Listed here are 7 crystals with the zinc-blende structure together with their shear modulus, Poisson's ratio and longitudinal speed of sound. All values were obtained from AM05 calculations carried out in Quantum ESPRESSO 7.5.

\begin{tabular}{lrrr}
\hline
crystal & shear modulus (GPa) & Poisson's ratio & longitudinal speed of sound (km/s) \\
\hline
AlP & 46 & 0.270 & 7.9 \\
GaP & 53 & 0.235 & 6.1 \\
GaAs & 44 & 0.236 & 4.9 \\
CdO & 17 & 0.418 & 4.4 \\
InAs & 27 & 0.283 & 4.0 \\
BP & 163 & 0.131 & 11.3 \\
InP & 33 & 0.282 & 4.8 \\
\hline
\end{tabular}

A higher Poisson's ratio tends to go with a lower shear modulus, although the relation is not strict. Compared with GaAs, AlP has a higher Poisson's ratio (0.270 versus 0.236) but a higher shear modulus (46 GPa versus 44 GPa), contrary to the general pattern.

At 163 GPa, BP has the highest shear modulus in the table, and CdO, at 17 GPa, has the lowest. A mean shear modulus of 74 GPa is found for the 4 crystals that contain phosphorus, against 29 GPa for all others in the table. Along BP 163 GPa, AlP 46 GPa, GaP 53 GPa, InP 33 GPa, where a single element is exchanged for the one below it in the periodic table, the shear modulus follows no uniform direction.